### Results for crystals of four elements: effective hole mass and band gap

For 6 crystals of four elements, we calculated the effective hole mass and band gap with vdW-DF-cx, using SIESTA 5.4.2. The results are collected in the table. For the structure relaxation, rev-vdW-DF2 was used, which is not the method behind the values shown here.

```
crystal     structure  hole mass (mₑ)  band gap (eV)
VPb3PO8           R3m            1.80            3.1
WMo3Te6Se2         Cm            1.76            0.7
MgGe2Sn3O6       P4mm            1.39            1.3
W2Mo2Te7Se       P3m1            1.30            0.5
SnPbSeS            Pm            0.38            0.7
ScGe2SbTe5       P3m1            0.11            0.4
```

On the whole, the band gap rises with the effective hole mass: where the effective hole mass is larger, the band gap is mostly larger too. Not every pair fits. Take WMo3Te6Se2 (effective hole mass 1.76 mₑ, band gap 0.7 eV) and MgGe2Sn3O6 (effective hole mass 1.39 mₑ, band gap 1.3 eV): WMo3Te6Se2 has the larger effective hole mass, yet its band gap is smaller. Of all crystals in the table, VPb3PO8 has the largest band gap (3.1 eV), and ScGe2SbTe5 has the smallest band gap (0.4 eV).